A table of 6 point defects in crystals that contain germanium is given below, with the substitution energy and maximum gap near the Fermi level of each. These quantities were computed with PBEsol, and GPAW was used for the calculations.

| crystal | crystal structure | defect | substitution energy (eV) | max. gap near the Fermi level (eV) |
|---|---|---|---|---|
| ZnCu2GeSe4 | I-4 | Al-doped, cell of 32 atoms | 0.0 | 0.219 |
| SiGe | zinc blende | Sn-doped, cell of 32 atoms | 0.2 | 0.449 |
| Si7Ge5 | R3 | Sn-doped, cell of 24 atoms | 0.4 | 0.233 |
| GeC | P3m1 | Ga-doped, cell of 30 atoms | 1.1 | 1.661 |
| Si2GeN4 | Imma | S-doped, cell of 28 atoms | 3.5 | 1.021 |
| GeO2 | P3_121 | N-doped, cell of 27 atoms | 4.6 | 1.795 |

Of all crystals in the table, N-doped GeO2 has the highest substitution energy, 4.6 eV, while Al-doped ZnCu2GeSe4 has the lowest substitution energy, 0.0 eV. In general, the substitution energy tends to be higher where the maximum gap near the Fermi level is larger. This is a tendency, not a strict rule. An exception to this tendency is formed by Sn-doped SiGe and Sn-doped Si7Ge5. The maximum gap near the Fermi level of Sn-doped SiGe is larger (0.449 eV against 0.233 eV), yet its substitution energy (0.2 eV) is lower than that of Sn-doped Si7Ge5 (0.4 eV).